### Density of states near the Fermi level, degree of spin polarisation near the Fermi level and net spin moment per atom across elemental crystals

For 12 elemental crystals the table gives density of states near the Fermi level, degree of spin polarisation near the Fermi level and net spin moment per atom, each value calculated at the LDA level with FLEUR. The crystal structures were relaxed beforehand with PBEsol, and these calculations start from those structures.

```
crystal  structure  DOS within 0.2 eV of the Fermi level (states/eV per atom)  degree of spin polarisation (%)  net moment per atom (μB)
Gd             bcc                                                        2.7                             22.5                       7.5
Gd             hcp                                                        2.6                             29.8                       7.4
Ni          I4/mmm                                                        1.6                             53.6                       0.5
Co        P6_3/mmc                                                        1.0                             56.9                       1.5
Co           Fd-3m                                                        1.5                             65.2                       1.6
Pr             hcp                                                        6.2                             67.1                       1.8
Tb             hcp                                                        8.2                             80.9                       5.9
Co             bcc                                                        1.6                             81.3                       1.7
Nd             hcp                                                        9.1                             87.8                       3.9
Nd             fcc                                                        8.9                             88.7                       3.7
Sm             hcp                                                       11.7                             88.8                       6.3
Nd             bcc                                                        7.8                             90.7                       3.9
```

The density of states near the Fermi level and the degree of spin polarisation near the Fermi level go the same way on the whole, in that the higher the one, the higher the other, as a rule rather than without fail. The tendency does not hold for every pair. Gd (bcc) has the higher density of states near the Fermi level (2.7 states/eV per atom against 1.5 states/eV per atom for Co (Fd-3m)), yet its degree of spin polarisation near the Fermi level of 22.5 % is lower than that of Co (Fd-3m), at 65.2 %.